The table lists the elastic constant C12, mean nearest-neighbour distance, Fermi velocity and Debye temperature of 8 elemental crystals. All values were calculated with WC in SIESTA.

```
crystal	structure	C12 (GPa)	mean nearest-neighbour distance (Å)	mean Fermi velocity (×10⁵ m/s)	elastic Debye temperature (K)
Sn	I4/mmm	47.58	3.302	14.971	155
Ag	P6_3/mmc	107.11	2.874	13.813	225
Ti	fcc	112.21	2.871	3.615	323
Ta	bcc	171.86	2.844	6.166	259
Pd	P6_3/mmc	204.26	2.741	2.314	263
W	bcc	220.61	2.739	8.202	379
Mo	bcc	176.04	2.721	7.926	468
Fe	bcc	163.47	2.428	4.115	498
```

Among these crystals, the Debye temperature of Fe is highest, at 498 K. The Debye temperature of Sn is lowest, at 155 K. As a rule of thumb, a higher Debye temperature comes with a smaller mean nearest-neighbour distance in this table. Some crystals do not follow it. One exception is Ti. It has a higher Debye temperature than Ta (323 K against 259 K), but its mean nearest-neighbour distance is larger (2.871 Å against 2.844 Å).